Here are 14 films that contain lithium. The columns show minimum direct gap and ionisation energy. These are calculated values. The method is HSE06@PBE, and the program is GPAW. The crystal structures were relaxed beforehand with r2SCAN.

\begin{tabular}{lrrrr}
\hline
crystal & crystal structure & film & minimum direct gap (eV) & ionisation energy (eV) \\
\hline
LiF(110) & rock salt & 10.1 Å & 8.04 & 8.951 \\
Li2SO4(100) & P2\_1/c & 8.1 Å & 7.58 & 8.473 \\
LiNbO3(11-20) & R3c & 7.7 Å & 4.83 & 8.331 \\
CaLi2SiO4(100) & I-42m & 5.0 Å & 5.20 & 7.874 \\
Li2GeO3(100) & Cmc2\_1 & 14.5 Å & 5.67 & 7.503 \\
Li2SiO3(110) & Cmc2\_1 & 14.0 Å & 5.93 & 7.037 \\
Li2GePbS4(100) & I-42m & 16.2 Å & 2.88 & 6.782 \\
LiInSe2(010) & Pna2\_1 & 12.6 Å & 2.72 & 6.631 \\
Na5LiC6(010) & Imm2 & 18.2 Å & 4.55 & 5.626 \\
Li2S(11-20) & P6\_3/mmc & 3.9 Å & 3.88 & 5.389 \\
Li2O(111) & antifluorite & 13.2 Å & 4.32 & 5.211 \\
LiBC(11-20) & P6\_3/mmc & 5.5 Å & 1.42 & 4.408 \\
CsLiS(11-20) & P6\_3/mmc & 8.5 Å & 3.00 & 4.329 \\
Li4HN(001) & I4\_1/a & 12.3 Å & 2.12 & 3.242 \\
\hline
\end{tabular}

There is a trend here. Where the minimum direct gap is larger, the ionisation energy is mostly higher as well. Li2SiO3(110) and LiNbO3(11-20) break this trend. Li2SiO3(110) has the larger minimum direct gap of the two, 5.93 eV against 4.83 eV. Yet its ionisation energy is lower: 7.037 eV against 8.331 eV.